## Calculated density and lattice parameter a for crystals of the CsCl type

Using MACE with MACE-MPA-0, we computed the density and lattice parameter a of 10 crystals of the CsCl type. The table gives the values. The mean atomic mass needed no calculation beyond the formula.

| crystal | density (g/cm³) | mean atomic mass (u) | a (Å) |
|---|---|---|---|
| SrMg | 2.54 | 56 | 4.19 |
| KBr | 2.97 | 60 | 4.05 |
| MgIn | 4.82 | 70 | 3.63 |
| YCd | 6.32 | 101 | 3.75 |
| TiIn | 6.94 | 81 | 3.39 |
| ScRu | 7.28 | 73 | 3.22 |
| ZrCu | 7.34 | 77 | 3.27 |
| BePd | 8.46 | 58 | 2.83 |
| HfSi | 9.45 | 103 | 3.31 |
| MnHg | 11.60 | 128 | 3.32 |

There was a general trend in the table for the lattice parameter a to be smaller when the density was higher. The trend did not hold for MnHg and ScRu: MnHg had the higher density (11.60 g/cm³, against 7.28 g/cm³ for ScRu), but its lattice parameter a, 3.32 Å, was larger than that of ScRu, 3.22 Å. The lattice parameter a ranged from 2.83 Å for BePd to 4.19 Å for SrMg.